We computed the defect formation energy, maximum shift of a host atom and outward shift of the neighbours of 11 tungsten vacancies at the MACE-MPA-0 level in MACE 0.3.16, and the table gathers the values.

| crystal | crystal structure | defect | defect formation energy (eV) | max. shift of a host atom (Å) | mean outward shift of neighbours (Å) |
|---|---|---|---|---|---|
| Hf3W3C5 | Cm | W vacancy (site 2 of 2), cell of 32 atoms | 3.29 | 0.099 | 0.0 |
| TaW7N8 | Pm | W vacancy (site 1 of 7), cell of 31 atoms | -0.46 | 0.077 | 0.0 |
| WMoN2 | P-6m2 | W vacancy, cell of 35 atoms | 0.08 | 0.078 | 0.0 |
| W2MoN3 | P-6m2 | W vacancy, +2% biaxial strain in the (0001) plane, cell of 23 atoms | -0.35 | 0.127 | 0.0 |
| TiAl6W | P4/mmm | W vacancy, cell of 31 atoms | 0.98 | 0.082 | 0.0 |
| Ta2W | P4/mmm | W vacancy, cell of 23 atoms | 2.95 | 0.033 | 0.0 |
| Co3W | P6_3/mmc | W vacancy, cell of 23 atoms | 3.32 | 0.037 | 0.0 |
| RuWSi | P-62m | W vacancy, cell of 26 atoms | 1.05 | 0.450 | 0.0 |
| AgW3 | P2/m | W vacancy (site 2 of 2), cell of 23 atoms | 2.31 | 0.371 | 0.0 |
| WP | WC type | W vacancy, cell of 35 atoms | 1.01 | 0.077 | -0.1 |
| Fe2WB3 | Amm2 | W vacancy, cell of 35 atoms | 2.03 | 0.114 | -0.1 |

In this table, the defect formation energy shows no clear dependence on the maximum shift of a host atom. Of all the entries, the W vacancy in RuWSi reaches the largest maximum shift of a host atom (0.450 Å), while the W vacancy in Ta2W has the smallest maximum shift of a host atom (0.033 Å).

Each defect is neutral, and its energy is defined for atoms exchanged with the pure elements.